For 12 films with (11-20) faces that contain carbon, surface energy and mean nearest-neighbour distance were calculated with MACE-MPA-0 using MACE 0.3.16. The results are given below.

| crystal | crystal structure | film | surface energy (J/m²) | mean nearest-neighbour distance (Å) |
|---|---|---|---|---|
| WMo2C3(11-20) | P-6m2 | 8.6 Å | 3.553 | 2.1296 |
| Ti2CN(11-20) | R-3m | 7.5 Å | 3.181 | 2.0623 |
| VC(11-20) | WC type | 9.8 Å | 3.078 | 2.0487 |
| TaVC(11-20) | P3m1 | 6.1 Å | 2.994 | 2.0253 |
| TiNbC2(11-20) | R-3m | 9.3 Å | 2.933 | 2.1187 |
| ZrWC2(11-20) | P-6m2 | 7.7 Å | 2.889 | 2.1385 |
| TiVCN(11-20) | R3m | 7.4 Å | 2.446 | 1.9939 |
| MoSiC2(11-20) | P3m1 | 7.7 Å | 2.095 | 1.8914 |
| TaSiC2(11-20) | P3m1 | 8.0 Å | 1.694 | 1.8967 |
| Al2CO(11-20) | P-6m2 | 5.2 Å | 1.306 | 1.9426 |
| Si2GeC(11-20) | R3m | 7.0 Å | 1.035 | 2.0063 |
| AlInCO(11-20) | P3m1 | 3.4 Å | 0.832 | 1.9010 |

The largest value of mean nearest-neighbour distance is found for ZrWC2(11-20), the smallest for MoSiC2(11-20). The two values are 2.1385 Å and 1.8914 Å. On the whole, surface energy follows mean nearest-neighbour distance. Entries with a larger mean nearest-neighbour distance mostly show a higher surface energy.

ZrWC2(11-20) and Ti2CN(11-20) deviate from this tendency. ZrWC2(11-20) has the larger mean nearest-neighbour distance of the two (2.1385 Å against 2.0623 Å), yet its surface energy is lower than that of Ti2CN(11-20) (2.889 J/m² against 3.181 J/m²). MoSiC2(11-20) and AlInCO(11-20) have nearly the same mean nearest-neighbour distance (1.8914 Å and 1.9010 Å) but clearly different surface energies (2.095 J/m² and 0.832 J/m²).